Entries: 6 films with (10-10) faces that contain carbon. Columns: electron affinity, ionisation energy and band gap, as calculated with HSE06@PBE in GPAW 26.7.0. The crystal structures had been relaxed with PBEsol before these calculations.

```
crystal             crystal structure                     film  electron affinity (eV)  ionisation energy (eV)  band gap (eV)
ZrSiC2(10-10)                  P6_3mc                    8.6 Å                     2.7                   3.444           0.78
SiC(10-10)                     P6_3mc         10.7 Å, H-capped                     2.0                   5.601           3.57
GeC(10-10)                   wurtzite          5.6 Å, H-capped                     1.2                   5.121           3.95
Al6SeC3S2(10-10)                    –  10 Å, Al at the surface                     2.9                   5.306           2.42
BaP2C(10-10)                     R-3m                    6.0 Å                     3.3                   3.750           0.45
Al5InSeC3S2(10-10)                  –  10 Å, In at the surface                     3.3                   5.035           1.72
```

The electron affinity tends to fall as the band gap rises, with some exceptions. Al6SeC3S2(10-10) and ZrSiC2(10-10) run against this: Al6SeC3S2(10-10) has the larger band gap (2.42 eV against 0.78 eV), yet its electron affinity is larger, 2.9 eV against 2.7 eV. Of all entries, GeC(10-10) has the largest band gap at 3.95 eV, while BaP2C(10-10) has the smallest at 0.45 eV.